Density, lattice parameter a, elastic constant C11 and elastic constant C12 across crystals with the antifluorite structure

For 15 crystals with the antifluorite structure, the density, lattice parameter a, elastic constant C11 and elastic constant C12 given here were computed with PBE, using CP2K 2026.2.

| crystal | density (g/cm³) | a (Å) | C11 (GPa) | C12 (GPa) |
|---|---|---|---|---|
| Co2P | 7.20 | 5.1579 | 426.9 | 124.17 |
| Cu2Pt | 10.76 | 5.8365 | 118.3 | 120.48 |
| Al2Pt | 7.88 | 5.9440 | 175.3 | 107.29 |
| Ti2Ni | 5.12 | 5.8523 | 158.8 | 101.49 |
| Ga2Pt | 10.18 | 6.0204 | 130.6 | 99.74 |
| Al2Ru | 5.08 | 5.8733 | 179.1 | 97.28 |
| Zn2Pt | 10.10 | 5.9843 | 117.8 | 97.21 |
| Al2Au | 7.54 | 6.0461 | 144.7 | 88.78 |
| Hg2Pt | 14.20 | 6.5329 | 98.9 | 74.57 |
| In2Pt | 10.32 | 6.4897 | 125.3 | 73.66 |
| Al2Cu | 4.02 | 5.7919 | 154.7 | 64.10 |
| Ga2Au | 9.36 | 6.2032 | 86.6 | 63.48 |
| Ag2Pb | 9.05 | 6.7697 | 42.2 | 49.09 |
| Mg2Si | 1.98 | 6.3606 | 119.0 | 22.63 |
| Mg2Ge | 3.02 | 6.4390 | 105.7 | 19.75 |

At 6.7697 Å, the lattice parameter a of Ag2Pb is the largest listed, whereas that of Co2P, at 5.1579 Å, is the smallest. As a rule, though with exceptions, a crystal whose elastic constant C11 is higher has a smaller lattice parameter a. Not every pair follows it, however. For Al2Au the elastic constant C11 is 144.7 GPa and for Cu2Pt it is 118.3 GPa, so Al2Au has the higher elastic constant C11, but its lattice parameter a of 6.0461 Å is larger than the 5.8365 Å found for Cu2Pt. Al2Ru is also an exception when set beside Al2Cu, because its elastic constant C11 of 179.1 GPa is higher than the 154.7 GPa of Al2Cu while its lattice parameter a of 5.8733 Å is larger than the 5.7919 Å of Al2Cu. Replacing one element by the next one down its group raises the lattice parameter a at every step: Al2Pt 5.9440 Å, Ga2Pt 6.0204 Å, In2Pt 6.4897 Å.

With PBE, calculated volumes are typically somewhat larger than measured values, so the densities come out slightly low.